## Table of band gaps for crystals that contain selenium

I calculated the band gaps of 10 crystals that contain selenium with G0W0@r2SCAN, using VASP 6.6.1, and collected the results in the following table. The atomic positions and cell shapes came from an earlier relaxation with r2SCAN+D3(BJ). The mean atomic mass followed from the formula and was therefore not one of the calculated results.

```
crystal            band gap (eV)  mean atomic mass (u)
InBi3Se6 (R-3m)             0.89                121.56
In2TeSe (P-3m1)             1.04                109.05
WMo3Se8 (Imm2)              1.24                 91.95
InSe (P6_3mc)               1.33                 96.90
AlIn7Se8 (Cm)               1.52                 91.41
Hf2Sn2SeS7 (P3m1)           1.68                 74.82
Al2TeSe (P-3m1)             1.92                 65.13
Hf3SeS5 (R3)                2.08                 86.08
GaSe (P6_3mc)               2.12                 74.35
AlSe (P6_3mc)               2.17                 52.98
```

I found that a larger band gap usually went together with a lower mean atomic mass. The trend was broken by InSe and WMo3Se8: although the band gap of InSe (1.33 eV) was larger than that of WMo3Se8 (1.24 eV), its mean atomic mass (96.90 u) was higher than that of WMo3Se8 (91.95 u). Averaged over the 4 crystals that contain indium, the band gap was 1.20 eV. For the other crystals it was 1.87 eV.